This screening covers 16 point defects in crystals that contain platinum. For each crystal, the change in volume per atom and distance to the site's neighbours were computed at the r2SCAN+D3(BJ) level using the unnamed code.

<table>
<tr><th>crystal</th><th>crystal structure</th><th>defect</th><th>change in volume (%)</th><th>mean distance to neighbours (Å)</th></tr>
<tr><td>VPt3S8</td><td>P-3m1</td><td>Rh-doped, cell of 36 atoms</td><td>-2.9</td><td>2.3555</td></tr>
<tr><td>PtS2</td><td>CdI2 type</td><td>16.7% V</td><td>-1.2</td><td>2.4017</td></tr>
<tr><td>Pt5Te2Se8</td><td>P-3m1</td><td>P-doped, cell of 45 atoms</td><td>-0.4</td><td>2.4163</td></tr>
<tr><td>PtTeSe</td><td>P3m1</td><td>25% P</td><td>-3.1</td><td>2.4520</td></tr>
<tr><td>Hf2PtS6</td><td>P-3m1</td><td>P-doped, cell of 36 atoms</td><td>-1.6</td><td>2.5403</td></tr>
<tr><td>Pt4Te7S</td><td>P3m1</td><td>Se-doped, cell of 36 atoms</td><td>-0.5</td><td>2.5558</td></tr>
<tr><td>TiPt2SnSe8</td><td>P3m1</td><td>Al-doped, cell of 48 atoms</td><td>-2.6</td><td>2.5688</td></tr>
<tr><td>PtTe2</td><td>CdI2 type</td><td>As-doped, cell of 27 atoms</td><td>-1.5</td><td>2.5711</td></tr>
<tr><td>Pt3SnSe6S2</td><td>P3m1</td><td>16.7% Cl</td><td>0.3</td><td>2.6046</td></tr>
<tr><td>PtSnS4</td><td>P-3m1</td><td>11.1% In, +2% biaxial strain in the (0001) plane</td><td>0.1</td><td>2.6208</td></tr>
<tr><td>Zr3PtTe4S4</td><td>Pm</td><td>As-doped, cell of 24 atoms</td><td>-0.4</td><td>2.6347</td></tr>
<tr><td>PtSe2</td><td>CdI2 type</td><td>5.56% Mg</td><td>-1.5</td><td>2.6404</td></tr>
<tr><td>PdPt5Se12</td><td>C2/m</td><td>Br-doped, cell of 36 atoms</td><td>0.5</td><td>2.7091</td></tr>
<tr><td>Pt2Sn3S10</td><td>C2/m</td><td>Br-doped, cell of 45 atoms</td><td>0.8</td><td>2.8401</td></tr>
<tr><td>TaPt3Se4S4</td><td>P3m1</td><td>I-doped, cell of 36 atoms</td><td>2.1</td><td>2.9874</td></tr>
<tr><td>PtSnSeS3</td><td>P3m1</td><td>I-doped, −0.8% biaxial strain in the (0001) plane, cell of 24 atoms</td><td>2.5</td><td>3.0097</td></tr>
</table>

Of all crystals listed, I-doped PtSnSeS3 has the largest distance to the site's neighbours (3.0097 Å). Rh-doped VPt3S8 has the smallest distance to the site's neighbours (2.3555 Å). Crystals with a larger change in volume per atom tend to have a larger distance to the site's neighbours. The trend is not strict. An example against the trend is PtS2 with 16.7% V. Its change in volume per atom of -1.2 % exceeds the -2.6 % of Al-doped TiPt2SnSe8. Its distance to the site's neighbours of 2.4017 Å is nonetheless smaller than that of Al-doped TiPt2SnSe8, which is 2.5688 Å.